**Summary of band gaps for crystals that contain antimony**

For 11 crystals that contain antimony, the band gaps were calculated with HSE06 in VASP 6.6.1. The results are given in the following table. Structural relaxation was carried out in advance with PBE, not with the method used for the values reported here. The mean atomic mass is not a calculated result. It follows directly from the chemical formula.

```
crystal             band gap (eV)  mean atomic mass (u)
Li2BiSbS4 (Pmma)             0.00                  59.1
TaNbSb2 (Imm2)               0.00                 129.3
AlIn6Sb7 (R3)                0.35                 112.0
AlGa6InSb8 (F-43m)           0.57                  95.9
Ga4Sb2AsP (P-4m2)            0.58                  78.5
Ag6BiSbSe6 (R3)              1.42                 103.7
Al4SbAs3 (P-43m)             1.43                  56.8
Cs3KAg2BiSb (Pm)             1.44                 123.0
Ti2AgSbO6 (R3)               3.46                  42.1
LaYScSbO6 (R3)               4.01                  49.1
AlSbO4 (P3_221)              4.42                  35.5
```

For Al4SbAs3 and Cs3KAg2BiSb, the band gap differs only slightly (1.43 eV against 1.44 eV), whereas the mean atomic mass differs markedly (56.8 u against 123.0 u). The data indicate that band gap and mean atomic mass tend to move in opposite directions. A larger band gap is mostly accompanied by a lower mean atomic mass. This does not hold for Cs3KAg2BiSb and Li2BiSbS4. The band gap is 1.44 eV for Cs3KAg2BiSb and 0.00 eV for Li2BiSbS4, whereas the mean atomic mass is 123.0 u for Cs3KAg2BiSb and 59.1 u for Li2BiSbS4, so that the mean atomic mass of Cs3KAg2BiSb is higher.